## The elastic constant C44 and shear modulus of crystals of space group P-6m2

We calculated the elastic constant C44 and shear modulus for 14 crystals of space group P-6m2 with PBEsol in VASP. The results are given in the table.

```
crystal    C44 (GPa)  shear modulus (GPa)
Fe2AsI          14.2                   17
CsZnSb          11.2                   17
Fe2TeSe         36.9                   41
HfNbN2         150.7                  177
CsZnAs          13.7                   22
Al3Ru3W2        49.8                   73
Zr2TaNbN4      148.6                  173
ZrHf5           46.4                   53
CsZnP           15.4                   25
TiNbN2         147.9                  188
ZrWC2          118.3                  158
Ni7Si4          53.5                   71
BaNaAs           7.1                   12
SiSn            27.4                   37
```

Reading down the column, we found the highest elastic constant C44 for HfNbN2 (150.7 GPa) and the lowest elastic constant C44 for BaNaAs (7.1 GPa). On the whole, the elastic constant C44 was higher where the shear modulus was higher.

For CsZnAs compared with Fe2AsI, the tendency was reversed. The shear modulus was 22 GPa against 17 GPa, while the elastic constant C44 was 13.7 GPa against 14.2 GPa, so CsZnAs had the higher shear modulus and still the lower elastic constant C44. For the 3 entries that contain niobium, the mean elastic constant C44 came to 149.1 GPa, whereas the other entries gave 35.8 GPa.